## Computed density and volume per atom of crystals with the zinc-blende structure

This memo reports density and volume per atom for 13 crystals with the zinc-blende structure. All values come from MACE-MPA-0 calculations in MACE.

```
crystal  density (g/cm³)  volume per atom (Å³)
LiO                1.735                 10.98
TiN                4.344                 11.82
NbN                6.839                 12.98
TaC               11.602                 13.81
BeS                2.376                 14.35
NiGe               5.641                 19.33
RuGe               6.886                 20.94
PtGe              10.191                 21.81
MgS                2.014                 23.23
LiBr               2.756                 26.16
TaSn               8.116                 30.66
AgBr               4.919                 31.70
BiP                5.856                 34.02
```

The table shows no clear relation between the density and the volume per atom. Mean atomic mass divided by volume per atom gives the density. A factor of 1.6605 turns u per Å³ into g/cm³. At 34.02 Å³, the volume per atom of BiP is the largest in the set. LiO has the smallest, 10.98 Å³.